Results for crystals that contain indium: longitudinal speed of sound and estimated Vickers hardness

This table lists the longitudinal speed of sound and estimated Vickers hardness of 13 crystals that contain indium, calculated with r2SCAN in GPAW 26.7.0. The mean atomic mass is taken from the formula rather than from the calculations.

```
crystal        structure  mean atomic mass (u)  longitudinal speed of sound (km/s)  estimated Vickers hardness (GPa)
AlGa2InAsP3           Pm                  56.1                                5.82                              6.92
Ga3InAsP3           P3m1                  61.5                                5.54                              6.95
Ga2In2AsP3          Amm2                  67.1                                5.25                              6.24
Ga5InAs6            P3m1                  76.1                                4.90                              6.46
AlIn2As3            P3m1                  80.2                                4.64                              5.04
GaInAs2             P3m1                  83.6                                4.50                              5.25
AlInSbAs            P3m1                  84.6                                4.44                              4.54
AlGaInSb3           P3m1                  96.1                                4.17                              4.38
In4SbAs3           P-43m                 100.7                                3.99                              3.94
GaIn2Sb2As          Imm2                 103.0                                3.96                              4.18
AlIn2Sb3            P3m1                 103.7                                3.97                              3.89
InSb         zinc blende                 118.3                                3.66                              3.48
InSb            wurtzite                 118.3                                3.59                              3.36
```

At 5.82 km/s, the longitudinal speed of sound of AlGa2InAsP3 is the highest longitudinal speed of sound here. The lowest longitudinal speed of sound is that of InSb (wurtzite), at 3.59 km/s. In most cases, the crystals with a higher longitudinal speed of sound show a lower mean atomic mass.

Compare AlIn2Sb3 with GaIn2Sb2As. Although the longitudinal speed of sound of AlIn2Sb3 is higher (3.97 km/s against 3.96 km/s), its mean atomic mass is higher, at 103.7 u against 103.0 u. On average, the longitudinal speed of sound is 5.54 km/s for the 3 crystals that contain phosphorus and 4.18 km/s for the rest.